### Point defects in crystals that contain manganese: change in volume per atom and maximum gap near the Fermi level

Change in volume per atom and maximum gap near the Fermi level of 10 point defects in crystals that contain manganese, from PBEsol calculations in VASP 6.6.1.

| crystal | crystal structure | defect | change in volume (%) | max. gap near the Fermi level (eV) |
|---|---|---|---|---|
| MnN2O6 | Pa-3 | Fe-doped, cell of 36 atoms | −1.267 | 0.7 |
| KMnF3 | cubic perovskite | Cu-doped, cell of 40 atoms | −1.620 | 1.8 |
| Ba3Mn2O8 | R-3m | W-doped, cell of 26 atoms | 3.114 | 1.4 |
| CsRbMnF6 | F-43m | Ga-doped, cell of 36 atoms | 0.951 | 2.2 |
| NaMnCl3 | R-3 | Fe-doped, cell of 30 atoms | −0.723 | 1.0 |
| Cs2MnCl4 | I4/mmm | Cu-doped, cell of 28 atoms | −0.457 | 1.4 |
| MnMoB2O6 | R-3 | Ta-doped, cell of 40 atoms | 1.192 | 0.7 |
| ZrMnF6 | Fm-3m | In-doped, cell of 32 atoms | −2.407 | 1.7 |
| MnS | R-3m | O-doped, cell of 28 atoms | −2.760 | 0.4 |
| SrMnSbF | P4/nmm | Zn-doped, cell of 32 atoms | 0.301 | 0.3 |

Maximum gap near the Fermi level and change in volume per atom show no clear relation in this table. 4 crystals contain fluorine. Their mean maximum gap near the Fermi level is 1.5 eV, that of the others 0.9 eV.